Maximum atomic spin moment, distance to the site's neighbours and substitution energy of oxygen-doped crystals that contain nitrogen

Listed below are the maximum atomic spin moment, distance to the site's neighbours and substitution energy of 7 oxygen-doped crystals that contain nitrogen, as calculated with r2SCAN in the unnamed plane-wave code.

```
crystal,crystal structure,defect,max. spin moment of an atom (μB),mean distance to neighbours (Å),substitution energy (eV)
Li4HN,I4_1/a,"O-doped, cell of 24 atoms",0.024,2.054,-2.31
Mn3N2,I4/mmm,"O-doped, cell of 40 atoms",3.681,2.128,-1.96
BC2N,P222_1,"O-doped, −0.8% biaxial strain in the (010) plane, cell of 32 atoms",0.174,1.719,1.28
Ca3LiMgB3N6,R-3m,"O-doped, cell of 28 atoms",0.074,1.350,-1.48
BN,–,"O-doped, sheet, cell of 32 atoms",0.040,1.495,1.99
SrN6,Fddd,"O-doped, cell of 42 atoms",0.203,1.315,-0.57
KCSN,Pbcm,"O-doped, cell of 32 atoms",0.155,1.223,-0.65
```

As far as this table goes, maximum atomic spin moment does not follow substitution energy in any clear way. Neutral defects only are considered here. Their energies count atoms as exchanged with the pure elements.